### Calculated volume per atom and bulk modulus of crystals of space group Pmm2

PBEsol calculations in SIESTA 5.4.2 give the volume per atom and bulk modulus shown below for 9 crystals of space group Pmm2.

| crystal | volume per atom (Å³) | bulk modulus (GPa) |
|---|---|---|
| AlGaSbAs | 26.212 | 58.76 |
| Al4As3P | 22.515 | 75.44 |
| BaZr2PbO6 | 14.624 | 146.24 |
| NiAg5Sn2 | 17.355 | 112.10 |
| GaInBiAs | 30.424 | 47.30 |
| WMoN2 | 10.037 | 390.15 |
| GaInAsN | 19.005 | 87.21 |
| AlBSbAs | 20.948 | 78.31 |
| AlGa2InSb4 | 30.642 | 48.83 |

A larger volume per atom mostly goes with a lower bulk modulus. An exception: AlGa2InSb4 has the larger volume per atom (30.642 Å³ against 30.424 Å³ for GaInBiAs) but a higher bulk modulus (48.83 GPa against 47.30 GPa).